**Crystals that contain potassium: calculated mean nearest-neighbour distance and effective electron mass**

For 9 crystals that contain potassium, the mean nearest-neighbour distance and effective electron mass were calculated with SCAN using VASP and are given below.

| crystal | mean nearest-neighbour distance (Å) | electron mass (mₑ) |
|---|---|---|
| KScSiO4 (P6_3) | 1.8485 | 0.55 |
| KZr2AlO6 (Amm2) | 1.9581 | 0.61 |
| K2IBrO6 (R3m) | 1.9757 | 0.52 |
| KScF4 (I-4m2) | 2.0464 | 2.71 |
| KNbO3 (R3m) | 2.0885 | 0.81 |
| K2PtC2 (P-3m1) | 2.0998 | 0.22 |
| KLaSn2O6 (P4/mmm) | 2.1811 | 0.23 |
| KNa3O2 (Pn-3m) | 2.5132 | 0.37 |
| KPbBr3 (Pnma) | 3.0662 | 0.66 |

In this set, K2PtC2 has the smallest effective electron mass, 0.22 mₑ, and KScF4 the largest, 2.71 mₑ. In this table, the mean nearest-neighbour distance and the effective electron mass show no clear relation. A mean effective electron mass of 0.52 mₑ is found for the 6 crystals that contain oxygen, against 1.20 mₑ for the remaining ones.